Formation energy, band gap and effective hole mass of crystals that contain hydrogen

In the table below, 9 crystals that contain hydrogen are listed together with their formation energy, band gap and effective hole mass, which were calculated with rVV10 using VASP 6.6.1. The mean atomic mass is determined by the formula alone and does not come from the calculations.

| crystal | structure | mean atomic mass (u) | formation energy (eV/atom) | band gap (eV) | hole mass (mₑ) |
|---|---|---|---|---|---|
| TeH3C4 | P2_1/c | 22.33 | 0.156 | 1.72 | 1.039 |
| H3SeC4 | P2_1/c | 16.25 | 0.084 | 2.16 | 2.331 |
| CuH12C4I2N20 | P4nc | 16.86 | 0.010 | 0.32 | 1.009 |
| TeH6C8 | P2_1 | 15.32 | 0.007 | 1.88 | 2.864 |
| H16Se2C11 | P-1 | 10.56 | −0.077 | 1.21 | 1.466 |
| H16C11S2 | P-1 | 7.32 | −0.129 | 1.59 | 1.928 |
| TeH27C17 | P-1 | 7.98 | −0.151 | 1.70 | 1.683 |
| H27C17S | P-1 | 5.85 | −0.184 | 2.55 | 3.232 |
| PTeH2C8F3 | P-1 | 20.91 | −0.267 | 1.01 | 1.372 |

Of the crystals listed, H27C17S has the largest effective hole mass, at 3.232 mₑ, and CuH12C4I2N20 the smallest, at 1.009 mₑ. For most entries, a larger band gap is accompanied by a larger effective hole mass. TeH3C4 and H16Se2C11 run against this tendency. Although TeH3C4 has the larger band gap (1.72 eV, compared with 1.21 eV for H16Se2C11), its effective hole mass of 1.039 mₑ is smaller than the 1.466 mₑ of H16Se2C11.